Calculated values (rev-vdW-DF2, Quantum ESPRESSO) of the band gap and interlayer binding energy for 8 sheets that contain tellurium follow.

| crystal | form | band gap (eV) | binding energy of the two layers (J/m²) |
|---|---|---|---|
| Bi2Te2Se | parallel, Te over Se | 0.510 | 0.168 |
| SnTeS | parallel, Te over Te | 0.000 | 0.314 |
| PbSb2Te4 | parallel, Te over Te | 0.613 | 0.181 |
| CoTe2 | turned 180°, Te over Co | 0.000 | 0.573 |
| SnSb2Te4 | parallel, Te over Sb | 0.437 | 0.304 |
| PtTe | parallel, Te over Te | 0.000 | 0.346 |
| WTeSe | turned 180°, Se over a hollow | 0.846 | 0.293 |
| SnBiSbTe4 | parallel, Te over Sb | 0.539 | 0.282 |

As a rule, a higher interlayer binding energy goes with a smaller band gap, though not in every case. The tendency fails for WTeSe and Bi2Te2Se. Although WTeSe has the higher interlayer binding energy (0.293 J/m² against 0.168 J/m²), its band gap is larger (0.846 eV against 0.510 eV).